Computed maximum gap near the Fermi level, outward shift of the neighbours and maximum shift of a host atom, point defects in crystals that contain arsenic

For 9 point defects in crystals that contain arsenic I calculated the maximum gap near the Fermi level, outward shift of the neighbours and maximum shift of a host atom with PBEsol, using GPAW. The results are in the table.

```json
[
  {"crystal": "AlGaInAs3", "crystal structure": "Cm", "defect": "Al-on-Ga antisite (site 2 of 2), cell of 24 atoms", "max. gap near the Fermi level (eV)": 0.4, "mean outward shift of neighbours (Å)": 0.0, "max. shift of a host atom (Å)": 0.0},
  {"crystal": "BeSiAs2", "crystal structure": "I-42d", "defect": "Si-on-Be antisite, cell of 32 atoms", "max. gap near the Fermi level (eV)": 0.8, "mean outward shift of neighbours (Å)": 0.1, "max. shift of a host atom (Å)": 0.1},
  {"crystal": "B12AsP", "crystal structure": "R3m", "defect": "As-on-P antisite, cell of 56 atoms", "max. gap near the Fermi level (eV)": 2.5, "mean outward shift of neighbours (Å)": 0.1, "max. shift of a host atom (Å)": 0.1},
  {"crystal": "Al4As3P", "crystal structure": "Pmm2", "defect": "P-on-As antisite (site 1 of 2), cell of 32 atoms", "max. gap near the Fermi level (eV)": 1.2, "mean outward shift of neighbours (Å)": -0.1, "max. shift of a host atom (Å)": 0.1},
  {"crystal": "GaAlAs2", "crystal structure": "Cm", "defect": "Al vacancy (site 1 of 3), cell of 23 atoms", "max. gap near the Fermi level (eV)": 0.7, "mean outward shift of neighbours (Å)": -0.2, "max. shift of a host atom (Å)": 0.3},
  {"crystal": "AlIn4As4P", "crystal structure": "Cm", "defect": "As vacancy (site 4 of 4), cell of 29 atoms", "max. gap near the Fermi level (eV)": 0.4, "mean outward shift of neighbours (Å)": -0.2, "max. shift of a host atom (Å)": 0.7},
  {"crystal": "AlGa2As3", "crystal structure": "Cm", "defect": "Ga-on-Al antisite (site 1 of 2), cell of 24 atoms", "max. gap near the Fermi level (eV)": 0.6, "mean outward shift of neighbours (Å)": 0.0, "max. shift of a host atom (Å)": 0.0},
  {"crystal": "AlGa4As5", "crystal structure": "I-4", "defect": "As vacancy (next to 4 Ga), cell of 29 atoms", "max. gap near the Fermi level (eV)": 0.4, "mean outward shift of neighbours (Å)": -0.3, "max. shift of a host atom (Å)": 0.4},
  {"crystal": "Al2GaAs3", "crystal structure": "Imm2", "defect": "As vacancy (next to 3 Al and 1 Ga), cell of 29 atoms", "max. gap near the Fermi level (eV)": 0.4, "mean outward shift of neighbours (Å)": -0.3, "max. shift of a host atom (Å)": 0.4}
]
```

As a rule in this table, a larger outward shift of the neighbours goes together with a larger maximum gap near the Fermi level. The Al-on-Ga antisite in AlGaInAs3 and the Al vacancy in GaAlAs2 go against this. The Al-on-Ga antisite in AlGaInAs3 has the larger outward shift of the neighbours of the two, 0.0 Å compared with -0.2 Å, but its maximum gap near the Fermi level, 0.4 eV, is smaller than the 0.7 eV of the Al vacancy in GaAlAs2. I split the table: the 3 crystals that contain phosphorus average 1.4 eV in maximum gap near the Fermi level, the remaining ones 0.6 eV.